For 7 films with (10-10) faces I computed the electron affinity, minimum direct gap and ionisation energy with PBE in Quantum ESPRESSO 7.5, and the results are collected in the table below. These calculations start from structures that had already been relaxed with PBEsol.

| crystal | crystal structure | film | electron affinity (eV) | minimum direct gap (eV) | ionisation energy (eV) |
|---|---|---|---|---|---|
| SiO2(10-10) | – | 7 Å, O at the surface | 5.2 | 2.18 | 7.4 |
| Al2BN3(10-10) | – | 8 Å, B at the surface | 3.1 | 3.32 | 6.5 |
| AlN(10-10) | wurtzite | 13.5 Å | 2.9 | 2.86 | 5.7 |
| CdSe(10-10) | wurtzite | 7.5 Å | 4.3 | 1.34 | 5.6 |
| BP(10-10) | wurtzite | 8.3 Å | 4.4 | 1.76 | 5.1 |
| Sr2MgH5I(10-10) | – | 9 Å, I at the surface | 3.1 | 2.05 | 5.1 |
| SiGe(10-10) | wurtzite | 13.5 Å, H-capped | 3.6 | 0.71 | 4.3 |

Of all the entries, Al2BN3(10-10) shows the largest minimum direct gap (3.32 eV) and SiGe(10-10) the smallest (0.71 eV). Crystals with a higher ionisation energy tend to have a larger minimum direct gap as well, though the trend is not strict. The trend breaks for CdSe(10-10) relative to Sr2MgH5I(10-10), where a higher ionisation energy (5.6 eV rather than 5.1 eV) comes with a minimum direct gap that is smaller, namely 1.34 eV rather than 2.05 eV. AlN(10-10) and CdSe(10-10) have nearly the same ionisation energy (5.7 eV and 5.6 eV), yet their minimum direct gap differs clearly, at 2.86 eV and 1.34 eV.